For 13 point defects in crystals that contain manganese, the table reports change in volume per atom and maximum atomic spin moment as obtained from calculations with PBEsol. These calculations were carried out in VASP.

\begin{tabular}{lrrrr}
\hline
crystal & crystal structure & defect & change in volume (\%) & max. spin moment of an atom (μB) \\
\hline
LiMnAs & P4/nmm & 25\% Sn & 9.194 & 2.21 \\
Mn3Ni3AsP2 & P-6 & 16.7\% Bi & 5.245 & 2.61 \\
LiMnF3 & R-3 & Cd-doped, cell of 40 atoms & 4.428 & 4.53 \\
MnCoSn2 & Heusler & 12.5\% Pb & 3.537 & 2.87 \\
MnCr2O4 & I4\_1md & P-doped, cell of 28 atoms & 2.409 & 4.21 \\
MnFe2Si & Heusler & Mg-doped, cell of 32 atoms & 0.586 & 2.53 \\
MnCu2SnS4 & I-42m & 12.5\% Pd & 0.286 & 3.89 \\
MnB2 & P6/mmm & Cr-doped, cell of 24 atoms & 0.170 & 2.19 \\
MnNi2Sn & Heusler & 12.5\% In & -0.004 & 3.47 \\
MnFe2Ni9 & P4/mmm & 11.1\% Co & -0.081 & 3.14 \\
CsRbMnF6 & F-43m & Fe-doped, cell of 36 atoms & -0.243 & 2.70 \\
MnZn & CsCl type & 12.5\% Ga & -0.376 & 2.70 \\
TiMnO3 & R3c & V-doped, cell of 40 atoms & -0.716 & 4.14 \\
\hline
\end{tabular}

- Cd-doped LiMnF3 shows the largest maximum atomic spin moment in the table, with 4.53 μB. Cr-doped MnB2 lies at the other end, with 2.19 μB.
- The change in volume per atom varies without a clear dependence on the maximum atomic spin moment.
- The maximum atomic spin moment is almost identical for LiMnAs with 25% Sn (2.21 μB) and Cr-doped MnB2 (2.19 μB). The change in volume per atom, by contrast, is 9.194 % for LiMnAs with 25% Sn and 0.170 % for Cr-doped MnB2.